Maximum atomic spin moment and gap between filled and empty levels of point defects in crystals that contain magnesium

This report covers 11 point defects in crystals that contain magnesium. Their maximum atomic spin moment and gap between filled and empty levels were obtained from LDA calculations carried out with CP2K 2026.2. The crystal structures were relaxed beforehand with PBEsol, a different method from the one used for these values.

```
crystal,crystal structure,defect,max. spin moment of an atom (μB),gap between filled and empty levels (eV)
MgCr2O4,I4_1/amd,"O vacancy, cell of 27 atoms",3.06,0.72
MgV2O6,C2/m,"O vacancy (2-fold site), cell of 26 atoms",1.79,0.23
MgZn4O5,C2/m,"Ni-doped, cell of 30 atoms",1.48,0.82
KMgF3,cubic perovskite,"Hg-doped, cell of 35 atoms",0.78,0.14
MgNiO3,R-3,"O vacancy, cell of 39 atoms",0.64,0.22
Mg2SiSnN4,I-4,"Mg vacancy (site 2 of 2), cell of 31 atoms",0.52,0.24
Mg3Al2N4,C2/c,"Al vacancy, cell of 35 atoms",0.45,0.00
Mg2TiGeO6,R3,"Mg vacancy (site 2 of 2), cell of 39 atoms",0.38,0.09
Mg2SiGeN4,Pc,"Ga-doped, cell of 32 atoms",0.19,0.00
Mg2SiSnO6,R3,"Ga-doped, cell of 40 atoms",0.08,0.00
Mg3Zn2O5,R-3m,"Mg vacancy (site 1 of 2), cell of 39 atoms",0.00,0.00
```

Crystals with a larger maximum atomic spin moment tend to have a larger gap between filled and empty levels as well, though this is not a strict rule. The tendency does not hold for Hg-doped KMgF3 and the Mg vacancy in Mg2SiSnN4. The maximum atomic spin moment of Hg-doped KMgF3 is larger, 0.78 μB compared with 0.52 μB, but its gap between filled and empty levels, 0.14 eV, is smaller than that of the Mg vacancy in Mg2SiSnN4, 0.24 eV.